In this experiment 15 crystals that contain fluorine were calculated with PBE in GPAW 26.7.0, and their density, volume per atom and band gap are set out below. Unlike the other quantities, the mean atomic mass requires no calculation beyond the formula.

```
crystal          density (g/cm³)  volume per atom (Å³)  mean atomic mass (u)  band gap (eV)
CsRbClF (P4mm)               3.2                 35.63                    68          4.793
BaWF6 (Fm-3m)                3.7                 24.17                    54          0.000
CsPbF3 (Amm2)                5.7                 23.17                    79          3.029
ScTl3F6 (Fm-3m)              6.3                 20.50                    77          3.167
SnF2 (fluorite)              5.1                 17.01                    52          3.286
GeF2 (Pnma)                  3.6                 16.92                    37          3.785
KNaF2 (R-3m)                 2.6                 16.20                    25          5.958
Na3ZrF8 (Cmcm)               2.7                 16.17                    26          0.000
BaGeF6 (R-3m)                4.6                 14.64                    40          5.543
Cu2PF (P-4m2)                5.0                 14.63                    44          0.000
CaF2 (Pnma)                  3.3                 12.93                    26          7.446
NaFeF3 (Cmcm)                3.7                 12.28                    27          0.166
Mg3ZnF8 (Pmmm)               3.5                 11.57                    24          5.333
CaMg3F8 (Pm-3m)              3.2                 11.30                    22          6.104
NaHF2 (I4/mcm)               2.5                 10.35                    15          6.755
```

On the whole, the density is higher where the mean atomic mass is higher. A departure from this is found for CsRbClF and NaFeF3. Although the mean atomic mass of CsRbClF is higher (68 u versus 27 u), its density is lower (3.2 g/cm³ versus 3.7 g/cm³). Density is mean atomic mass over volume per atom, so the larger volume per atom of CsRbClF (35.63 Å³ against 12.28 Å³ for NaFeF3) accounts for its lower density, even though its atoms are heavier. ScTl3F6 shows the highest density in the table (6.3 g/cm³), NaHF2 the lowest (2.5 g/cm³). It is common for PBE to give band gaps below the measured values.